### Crystals that contain gallium: density and volume per atom

The table holds calculated density and volume per atom for 14 crystals that contain gallium. The method was LDA, and the program was CP2K 2026.2.

```
crystal         structure  density (g/cm³)  volume per atom (Å³)
GaGe2BiTe5           P3m1            7.121                 27.52
Ga2In6Te6SeS           P1            6.762                 26.17
Ga2O3                Pbcn            6.687                  9.31
Ga2GeTe4            I-4m2            6.513                 26.32
GaN           zinc blende            6.193                 11.23
AlGa4InN6            P3m1            5.976                 11.69
Ga2In2As3N             Pm            5.905                 21.37
Ga4In2Sb5N           P3m1            5.822                 26.89
Ga3AlN4             P-4m2            5.537                 10.95
CaGa2            I4_1/amd            4.685                 21.21
CaGaN              P4/nmm            4.533                 15.12
Al3GaAs3P            Pmm2            3.894                 21.66
Al3Ga2As2P3            Cm            3.693                 20.83
NaGaSi             P4/nmm            3.347                 19.98
```

The volume per atom ranges from 9.31 Å³ for Ga2O3 to 27.52 Å³ for GaGe2BiTe5. There is no clear connection between the density and the volume per atom in these data. The density follows from two numbers: the mean atomic mass and the volume per atom. Take mass (u) over volume (Å³) and multiply by 1.6605 to obtain g/cm³. Take the 3 crystals that contain tellurium. Their volume per atom is 26.67 Å³ on average. The remaining crystals average 17.29 Å³.